# Crystals of the CsCl type that contain palladium, lattice parameter a, density, formation energy and Fermi velocity

Calculated with PBE in GPAW 26.7.0, the lattice parameter a, density, formation energy and Fermi velocity of 9 crystals of the CsCl type that contain palladium are listed here.

| crystal | a (Å) | density (g/cm³) | formation energy (eV/atom) | mean Fermi velocity (×10⁵ m/s) |
|---|---|---|---|---|
| CdPd | 3.269 | 10.4 | -0.40 | 7.8 |
| ZnPd | 3.067 | 9.9 | -0.54 | 6.6 |
| NiPd | 2.986 | 10.3 | 0.08 | 2.9 |
| BePd | 2.833 | 8.4 | -0.57 | 6.0 |
| FePd | 3.053 | 9.5 | 0.06 | 2.8 |
| CoPd | 3.004 | 10.1 | 0.19 | 2.4 |
| MgPd | 3.188 | 6.7 | -0.72 | 7.9 |
| AlPd | 3.078 | 7.6 | -0.85 | 10.4 |
| PdSi | 3.068 | 7.7 | -0.25 | 8.6 |

As a rule, though not in every case, the crystals with a higher Fermi velocity have a lower formation energy. An exception is PdSi. Its Fermi velocity, 8.6 ×10⁵ m/s, is higher than that of BePd, 6.0 ×10⁵ m/s, but its formation energy, -0.25 eV/atom, is higher than the -0.57 eV/atom of BePd. At the ends of the formation energy range stand AlPd, with -0.85 eV/atom, and CoPd, with 0.19 eV/atom.